Point defects in crystals that contain silicon: maximum gap near the Fermi level and defect formation energy

We calculated the maximum gap near the Fermi level and defect formation energy of 8 point defects in crystals that contain silicon. The method was PBE, and the program was CP2K.

```
crystal    crystal structure                                                               defect  max. gap near the Fermi level (eV)  defect formation energy (eV)
SiGeO4                  Cmmm                                  Ge-on-Si antisite, cell of 48 atoms                                2.51                          3.19
Si3N4                   P31c                            N vacancy (site 1 of 4), cell of 27 atoms                                1.45                          3.51
Si5SnC6                 P31m                           Si vacancy (site 1 of 2), cell of 35 atoms                                1.34                          7.72
TiSiO4                  Cmmm  Si vacancy, −2% biaxial strain in the (001) plane, cell of 23 atoms                                1.24                         11.94
Zr2HfSiO8               Cmm2                            O vacancy (site 2 of 4), cell of 23 atoms                                1.21                          6.35
Si5GeN8                  I-4                  N vacancy (next to 1 Ge and 2 Si), cell of 27 atoms                                1.14                          3.81
SiC                      R3m                           Si vacancy (site 3 of 5), cell of 39 atoms                                0.70                          6.33
SiGe                    Pmma                                    Li interstitial, cell of 33 atoms                                0.25                          0.43
```

Of all crystals here, the Ge-on-Si antisite in SiGeO4 has the largest maximum gap near the Fermi level. Its value is 2.51 eV. The smallest maximum gap near the Fermi level belongs to the Li interstitial in SiGe, with 0.25 eV. The defect formation energy does not follow the maximum gap near the Fermi level in any clear way here. Split the table in two. The 3 crystals that contain oxygen have a mean maximum gap near the Fermi level of 1.65 eV. The remaining ones average 0.98 eV.